Tabulated mean nearest-neighbour distance, lattice parameter c and basal-plane product of resistivity and mean free path of crystals with the rutile structure

This memo reports the mean nearest-neighbour distance, lattice parameter c and basal-plane product of resistivity and mean free path of 6 crystals with the rutile structure. All values were calculated with PBEsol using VASP.

| crystal | mean nearest-neighbour distance (Å) | c (Å) | basal-plane product of resistivity and mean free path (×10⁻¹⁶ Ω m²) |
|---|---|---|---|
| Ti2N | 2.0589 | 3.004 | 19.120 |
| RhO2 | 1.9386 | 3.079 | 10.714 |
| RuO2 | 1.9336 | 3.094 | 11.928 |
| TiH2 | 1.7914 | 3.145 | 22.838 |
| RuS2 | 2.3010 | 3.633 | 22.375 |
| RuSe2 | 2.4249 | 3.825 | 23.852 |

In general, crystals with a larger lattice parameter c also have a larger basal-plane product of resistivity and mean free path, although the relation is not strict. This does not hold for RhO2 and Ti2N. The lattice parameter c is 3.079 Å for RhO2 and 3.004 Å for Ti2N, whereas the basal-plane product of resistivity and mean free path is 10.714 ×10⁻¹⁶ Ω m² for RhO2 and 19.120 ×10⁻¹⁶ Ω m² for Ti2N, so that the basal-plane product of resistivity and mean free path of RhO2 is smaller. A monotonic increase in basal-plane product of resistivity and mean free path is seen down the group in the series RuO2 11.928 ×10⁻¹⁶ Ω m², RuS2 22.375 ×10⁻¹⁶ Ω m², RuSe2 23.852 ×10⁻¹⁶ Ω m². Of the crystals in the table, RuSe2 has the largest basal-plane product of resistivity and mean free path, at 23.852 ×10⁻¹⁶ Ω m², and RhO2 has the smallest, at 10.714 ×10⁻¹⁶ Ω m².